Surface energy and electron affinity of films with (001) faces that contain nitrogen from calculation

Collected here are the surface energy and electron affinity of 7 films with (001) faces that contain nitrogen. None of the values is taken from experiment, since each was obtained in an r2SCAN calculation with the unnamed plane-wave code.

```json
[
  {"crystal": "Li4HN(001)", "crystal structure": "I4_1/a", "film": "4.9 Å", "surface energy (J/m²)": 0.84, "electron affinity (eV)": 1.17},
  {"crystal": "Ca2PN3(001)", "crystal structure": "Cmce", "film": "11.2 Å", "surface energy (J/m²)": 1.27, "electron affinity (eV)": 1.31},
  {"crystal": "Sr2NF(001)", "crystal structure": "Fd-3m", "film": "5.3 Å", "surface energy (J/m²)": 0.52, "electron affinity (eV)": 1.47},
  {"crystal": "YSc2N3(001)", "crystal structure": "Cmcm", "film": "7.0 Å", "surface energy (J/m²)": 1.16, "electron affinity (eV)": 2.64},
  {"crystal": "Ca2VN3(001)", "crystal structure": "C2/c", "film": "17.2 Å", "surface energy (J/m²)": 1.20, "electron affinity (eV)": 2.74},
  {"crystal": "ScN(001)", "crystal structure": "rock salt", "film": "15.8 Å", "surface energy (J/m²)": 1.37, "electron affinity (eV)": 3.36},
  {"crystal": "GeN2(001)", "crystal structure": "Pa-3", "film": "7.0 Å", "surface energy (J/m²)": 1.91, "electron affinity (eV)": 3.80}
]
```

Crystals with a higher surface energy tend to have a larger electron affinity as well, although the trend is not strict. One pair that departs from this trend is Ca2PN3(001) and YSc2N3(001). Although the surface energy of Ca2PN3(001) is higher (1.27 J/m² compared with 1.16 J/m²), its electron affinity of 1.31 eV is smaller than the 2.64 eV found for YSc2N3(001). At the upper end of the surface energy values stands GeN2(001) with 1.91 J/m², and at the lower end stands Sr2NF(001) with 0.52 J/m².